Band gaps for a set of crystals that contain magnesium: calculated values

For 12 crystals that contain magnesium, the band gaps were calculated with HSE06 using VASP. The results are collected in the following table. The atomic positions and cell parameters were fixed at the result of a preceding relaxation with r2SCAN. Mean atomic masses are included for reference. They follow from the formula and are not outputs of the calculations.

```json
[
  {"crystal": "MgHg4S5 (I-4m2)", "band gap (eV)": 0.978, "mean atomic mass (u)": 98.70},
  {"crystal": "Mg2AlAuTe4 (I-42m)", "band gap (eV)": 2.039, "mean atomic mass (u)": 97.87},
  {"crystal": "BaMg2Sb2 (P-3m1)", "band gap (eV)": 1.369, "mean atomic mass (u)": 85.89},
  {"crystal": "MgTe (rock salt)", "band gap (eV)": 1.035, "mean atomic mass (u)": 75.95},
  {"crystal": "Mg3Hg2S5 (I-4m2)", "band gap (eV)": 1.966, "mean atomic mass (u)": 63.44},
  {"crystal": "MgZn3SeS3 (Pm)", "band gap (eV)": 3.177, "mean atomic mass (u)": 49.45},
  {"crystal": "MgGeP2 (R-3m)", "band gap (eV)": 0.000, "mean atomic mass (u)": 39.72},
  {"crystal": "MgTaVO6 (Cm)", "band gap (eV)": 3.879, "mean atomic mass (u)": 39.13},
  {"crystal": "Mg3SeS2 (Cm)", "band gap (eV)": 4.042, "mean atomic mass (u)": 36.00},
  {"crystal": "Mg2ZnCoF8 (P-1)", "band gap (eV)": 5.271, "mean atomic mass (u)": 27.08},
  {"crystal": "MgTiO3 (Pnma)", "band gap (eV)": 3.961, "mean atomic mass (u)": 24.03},
  {"crystal": "Mg6ZnO7 (I4/mmm)", "band gap (eV)": 4.749, "mean atomic mass (u)": 23.09}
]
```

Crystals with a higher mean atomic mass tend to have a smaller band gap, although the relation is not strict. Not every pair follows the trend, however. Mg2AlAuTe4 has a higher mean atomic mass than MgGeP2, with 97.87 u compared with 39.72 u, but its band gap of 2.039 eV is larger than the 0.000 eV of MgGeP2. Of the crystals in the table, Mg2ZnCoF8 has the largest band gap at 5.271 eV, and MgGeP2 the smallest at 0.000 eV.